I ran 10 crystals that contain oxygen through UPET at the PET-OMat-S level. The table gives their minimum optical phonon frequency and maximum zone-centre phonon frequency without LO shift.

| crystal | structure | min. optical phonon at Γ (cm⁻¹) | max. phonon at Γ, no LO shift (cm⁻¹) |
|---|---|---|---|
| ZnFeC2O6 | R-3 | 161.2 | 1372 |
| ZrO2 | P2_1/c | 92.6 | 719 |
| BiFeO3 | R3c | 85.8 | 620 |
| Ta3SbO10 | Pmm2 | 46.0 | 852 |
| ScTaPb2O6 | Amm2 | 44.0 | 722 |
| HfVO4 | P2_1/c | -28.2 | 766 |
| TiVO4 | P-42_1m | -92.3 | 756 |
| Hf2WGeO8 | Pmm2 | -125.6 | 681 |
| CO2 | P6_222 | -245.0 | 1209 |
| ZrV3O8 | P-4m2 | -278.4 | 644 |

In this set, minimum optical phonon frequency and maximum zone-centre phonon frequency without LO shift look unrelated. For minimum optical phonon frequency, ZnFeC2O6 is at the top with 161.2 cm⁻¹. ZrV3O8 is at the bottom with -278.4 cm⁻¹.

A minus sign in the phonon table marks an imaginary frequency. Where you see one, the structure is not stable as given.